## Crystals that contain barium, computed maximum atomic spin moment and band gap on the k-point mesh

The table holds calculated maximum atomic spin moment and band gap on the k-point mesh of 14 crystals that contain barium. Method: r2SCAN. Program: VASP. These calculations start from structures relaxed with another method, PBE+U. Zero stands for any gap under 0.1 eV.

| crystal | structure | max. spin moment of an atom (μB) | gap on the k-point mesh (eV) |
|---|---|---|---|
| BaV4O8 | C2/m | 1.77 | 0.00 |
| Ba2Mn5Ge3O18 | P-6 | 3.04 | 0.45 |
| BaScCoF7 | C2/c | 2.75 | 1.86 |
| Ba3V2Si4O14 | C2 | 1.95 | 0.34 |
| Ba2Cr2O5 | Pbam | 2.77 | 0.50 |
| Ba5V2SbO10 | Cm | 1.69 | 0.39 |
| Ba2ZrVO6 | I4/mmm | 0.97 | 0.00 |
| BaCa2Fe6O12 | P-6 | 4.06 | 1.12 |
| Ba2MnIn2O6 | I4/mmm | 3.98 | 0.00 |
| Ba2TiVO6 | C2/c | 0.97 | 0.57 |
| BaMn3Fe4O12 | C2/m | 3.98 | 0.00 |
| BaTiFe2O6 | R-3c | 4.05 | 1.79 |
| Ba2Sr2V2O9 | P6_3/m | 0.00 | 2.44 |
| BaGaCoF7 | C2 | 2.76 | 1.90 |

The maximum atomic spin moment and the band gap on the k-point mesh show no clear relation in this table. The maximum atomic spin moment is largest for BaCa2Fe6O12 (4.06 μB) and smallest for Ba2Sr2V2O9 (0.00 μB). Ba2MnIn2O6 and BaTiFe2O6 have nearly the same maximum atomic spin moment, 3.98 μB and 4.05 μB. Their band gap on the k-point mesh differs clearly: 0.00 eV against 1.79 eV.